Calculated density and minimum optical phonon frequency of crystals of two elements

This table contains calculated density and minimum optical phonon frequency for 13 crystals of two elements. Method: PBEsol. Program: unnamed code.

```
crystal   structure  density (g/cm³)  min. optical phonon at Γ (cm⁻¹)
AgW3     Cu3Au type           17.508                           135.39
NbW2         I4/mmm           15.718                           158.06
Ta3Ag    Cu3Au type           15.578                           120.60
TaRu         P4/mmm           15.105                           140.07
HfRh3    Cu3Au type           13.697                           136.52
NiMo3         Pm-3n           10.212                           114.14
ThSe2          Pnma            8.746                            41.86
V8Au         I4/mmm            8.349                           117.39
TiCu         P4/nmm            6.694                           183.49
Al3Hg         P-6m2            6.522                            43.74
AlNi           Cmcm            5.821                            65.09
Ga2Te3         Imm2            5.662                            22.72
Ge11Sn3         R3m            5.408                            29.52
```

A higher density mostly goes with a higher minimum optical phonon frequency in this set. The tendency does not hold in every case. Compare Ta3Ag and TiCu: the former has the higher density (15.578 g/cm³ against 6.694 g/cm³), but its minimum optical phonon frequency is lower (120.60 cm⁻¹ against 183.49 cm⁻¹). Across the table, the density ranges from 5.408 g/cm³ for Ge11Sn3 to 17.508 g/cm³ for AgW3.